Here we turn to 10 crystals that contain titanium. Their volume per atom and effective hole mass, as calculated with PBE in VASP 6.6.1, are listed in the table that follows.

| crystal | structure | volume per atom (Å³) | hole mass (mₑ) |
|---|---|---|---|
| Ti2AlNi2P | R3m | 14.7 | 0.7 |
| Ba2SrTi3O9 | P3m1 | 13.1 | 1.4 |
| Ti3GeO8 | Cmmm | 10.5 | 2.1 |
| ZrTiSn2O6 | P4/mmm | 13.5 | 0.4 |
| TiSiO4 | R-3m | 20.6 | 1.2 |
| Ti2GePbO6 | I4mm | 14.0 | 0.9 |
| BaTiH2Se2 | Pmm2 | 17.3 | 0.4 |
| TiSi2SnO8 | Pmmn | 9.8 | 1.6 |
| TiO2 | I4_1/amd | 11.7 | 1.5 |
| HfTi2Pb3O9 | P4mm | 14.1 | 0.6 |

In the table, TiSiO4 has the largest volume per atom and TiSi2SnO8 the smallest, with values of 20.6 Å³ and 9.8 Å³ respectively. In most cases, a crystal with a larger volume per atom has a smaller effective hole mass, though this should be read as a tendency rather than a strict rule. TiSiO4 is one case that doesn't fit. Its volume per atom of 20.6 Å³ is larger than the 13.5 Å³ of ZrTiSn2O6. Its effective hole mass of 1.2 mₑ is larger than the 0.4 mₑ of ZrTiSn2O6.